Using VASP 6.6.1 with MS2, we computed the band gap, density and mean nearest-neighbour distance of 12 crystals of space group P6_3/mmc, and the table reports the results. The column for the mean atomic mass is derived from the formula rather than from the calculations.

```
crystal  band gap (eV)  mean atomic mass (u)  density (g/cm³)  mean nearest-neighbour distance (Å)
V2AlC            0.000                  35.2             4.93                               2.1904
BaLiAs           1.152                  73.1             4.51                               2.9212
PbS              1.550                 119.6             6.18                               2.8780
ZnPb3            0.000                 171.7            10.80                               3.2765
Li3N             1.482                   8.7             1.77                               2.0264
Li3P             0.966                  12.9             1.52                               2.4481
BaLiSb           0.880                  88.7             4.67                               3.0942
Na3Sb            0.920                  47.7             2.78                               3.0800
SiO2             5.843                  20.0             1.97                               1.6016
Si               0.868                  28.1             2.33                               2.3466
Sn               0.000                 118.7             5.67                               2.8236
K3Sb             0.727                  59.8             2.31                               3.5418
```

As a rule, though not without exceptions, the crystals with the higher densities also show the higher mean atomic masses. V2AlC runs against this trend. Its density is higher than that of BaLiAs (4.93 g/cm³ against 4.51 g/cm³), yet its mean atomic mass is lower (35.2 u against 73.1 u). For BaLiAs the mean atomic mass is higher than for V2AlC, yet its density is lower. The reason is the volume per atom, which is 26.9 Å³ for BaLiAs and 11.9 Å³ for V2AlC. As density is the mean atomic mass divided by this volume, the extra room taken by the atoms of BaLiAs more than offsets their greater mass. Among these crystals, ZnPb3 has the highest density, 10.80 g/cm³, and Li3P the lowest, 1.52 g/cm³.